Ran 20 point defects in crystals that contain sulfur in VASP with r2SCAN+D3(BJ). The table lists the resulting defect formation energy, maximum shift of a host atom and outward shift of the neighbours.

```
crystal      crystal structure                                               defect  defect formation energy (eV)  max. shift of a host atom (Å)  mean outward shift of neighbours (Å)
ZrHfTe2S2                   Pm  S vacancy (next to 2 Hf and 1 Zr), cell of 23 atoms                          4.51                            0.4                                 0.396
ZrSeS                     P3m1                          S vacancy, cell of 26 atoms                          4.00                            0.3                                 0.347
TaWSe3S                   P3m1                   Se-on-W antisite, cell of 24 atoms                          4.87                            0.2                                 0.109
TiMoSeS3                  P3m1                   S-on-Mo antisite, cell of 24 atoms                          5.96                            0.1                                 0.085
W2Mo2Se3S5                P3m1            W vacancy (site 1 of 2), cell of 35 atoms                          6.37                            0.2                                 0.080
NbWS4                    P-6m2                          W vacancy, cell of 23 atoms                          6.41                            0.1                                 0.056
MoSeS                    P-6m2    S-on-Mo antisite (next to 6 Se), cell of 24 atoms                          5.52                            0.1                                 0.048
TaWSeS3                   P3m1                          W vacancy, cell of 23 atoms                          5.39                            0.1                                 0.026
ZrPtSe2S2                 P3m1          Se vacancy (next to 3 Pt), cell of 23 atoms                          2.39                            0.0                                 0.015
PtSn3S8                   C2/m           Sn vacancy (site 1 of 2), cell of 23 atoms                          3.66                            1.1                                 0.012
NbW2MoS8                  P3m1            S vacancy (site 7 of 8), cell of 35 atoms                          3.42                            0.1                                 0.007
Ti2SnS6                  P-31m                         Ti vacancy, cell of 26 atoms                          5.71                            0.8                                 0.004
Hf3SeS5                   P3m1           Hf vacancy (site 2 of 3), cell of 35 atoms                          9.99                            0.0                                 0.003
WMoSeS3                   P3m1                   S-on-Se antisite, cell of 24 atoms                         -0.53                            0.0                                -0.021
HfSnSe3S                  P3m1                         Hf vacancy, cell of 23 atoms                          8.05                            0.1                                -0.032
GeSnSe3S                  P3m1                         Sn vacancy, cell of 23 atoms                          3.03                            1.0                                -0.033
NbMo3Se4S4                  Pm            S vacancy (site 1 of 4), cell of 23 atoms                          3.07                            0.1                                -0.093
Bi2Sb2Te3S3                R3m            S vacancy (site 1 of 3), cell of 29 atoms                          2.07                            0.2                                -0.098
HfSeS                     P3m1           Hf vacancy (site 5 of 5), cell of 44 atoms                          7.90                            0.9                                -0.217
Al4Se3S                   P3m1           Al vacancy (site 2 of 4), cell of 31 atoms                          2.92                            1.2                                -0.653
```

Defect formation energy and outward shift of the neighbours do not follow each other here in any clear way. Mean outward shift of the neighbours for the 3 crystals that contain zirconium: 0.253 Å. For the rest: -0.042 Å. Largest value of outward shift of the neighbours is for the S vacancy in ZrHfTe2S2 (0.396 Å). Smallest is for the Al vacancy in Al4Se3S (-0.653 Å). Defects: neutral. Energies: atoms exchanged with the pure elements.